Calculated band gaps for crystals of space group P-3m1

Listed here are 8 crystals of space group P-3m1 with their band gaps. These are calculated values, obtained with HSE06 in VASP 6.6.1, not measurements. Before these calculations, the structures had been relaxed with another method, r2SCAN. The mean atomic mass listed here follows from the formula alone and is not an output of the calculations.

```json
[
  {"crystal": "SrHg2As2", "band gap (eV)": 0.0, "mean atomic mass (u)": 128},
  {"crystal": "AlAu2BiO4", "band gap (eV)": 1.0, "mean atomic mass (u)": 87},
  {"crystal": "AuPd", "band gap (eV)": 0.0, "mean atomic mass (u)": 152},
  {"crystal": "Rb2PtC2", "band gap (eV)": 1.8, "mean atomic mass (u)": 78},
  {"crystal": "SrZn2N2", "band gap (eV)": 1.6, "mean atomic mass (u)": 49},
  {"crystal": "GaAu2BiO4", "band gap (eV)": 1.4, "mean atomic mass (u)": 92},
  {"crystal": "ScAuTe2", "band gap (eV)": 0.4, "mean atomic mass (u)": 124},
  {"crystal": "YSc2N3", "band gap (eV)": 0.9, "mean atomic mass (u)": 37}
]
```

As a rule, crystals with a larger band gap have a lower mean atomic mass, though the tendency is not strict. One exception is Rb2PtC2. Its band gap is larger than that of YSc2N3 (1.8 eV against 0.9 eV), yet its mean atomic mass is higher (78 u against 37 u).